We calculated change in volume per atom and substitution energy for 19 gold-doped crystals. The runs used PET-OMat-S in UPET 0.3.1. Results are in the table.

| crystal | crystal structure | defect | change in volume (%) | substitution energy (eV) |
|---|---|---|---|---|
| SrPd2Ge2 | I4/mmm | Au-doped, cell of 25 atoms | 0.67 | 0.551 |
| ZnAg2 | I4/mmm | Au-doped, cell of 27 atoms | 0.94 | -0.147 |
| Pd2Si | P-62m | Au-doped, cell of 27 atoms | 0.83 | 1.157 |
| Zr2Ni | I4/mcm | Au-doped, cell of 24 atoms | 1.94 | -0.125 |
| NiCuSi | half-Heusler | Au-doped, cell of 24 atoms | 2.18 | 0.372 |
| NbCo2 | cubic Laves | Au-doped, cell of 24 atoms | 3.14 | 0.773 |
| PdPt3Si2 | C222 | Au-doped, cell of 24 atoms | 1.05 | 1.217 |
| Mg2ZnO3 | P-3m1 | Au-doped, cell of 24 atoms | 4.52 | 4.516 |
| PdIrGe | P4/nmm | Au-doped, cell of 24 atoms | 1.00 | 0.478 |
| RuB2 | Pmmn | Au-doped, cell of 24 atoms | 2.79 | 3.984 |
| NaZnSb | P4/nmm | Au-doped, cell of 24 atoms | -0.77 | 0.017 |
| PtSb2 | Pa-3 | Au-doped, cell of 24 atoms | 1.47 | 1.142 |
| Al2CdSe4 | I-4 | Au-doped, cell of 35 atoms | -0.44 | 1.705 |
| MgZnO2 | Pmmm | Au-doped, cell of 48 atoms | 2.32 | 7.404 |
| PtIr | Pmmn | Au-doped, cell of 32 atoms | 0.44 | 0.691 |
| LaCu2Ge2 | I4/mmm | Au-doped, cell of 25 atoms | 1.67 | -0.136 |
| Al3CoNiPt | C2/m | Au-doped, cell of 24 atoms | 0.95 | 1.498 |
| Pt2SiGe | Pm | Au-doped, cell of 32 atoms | 0.92 | 1.442 |
| MgHgS2 | Cm | Au-doped, cell of 32 atoms | 0.21 | 3.599 |

The substitution energy does not follow the change in volume per atom in any clear way in this set. The 3 crystals that contain magnesium have a mean substitution energy of 5.173 eV. The others average 0.914 eV. The substitution energy ranges from -0.147 eV for Au-doped ZnAg2 to 7.404 eV for Au-doped MgZnO2.

All defects are neutral. Energies refer to exchange of atoms with the pure elements.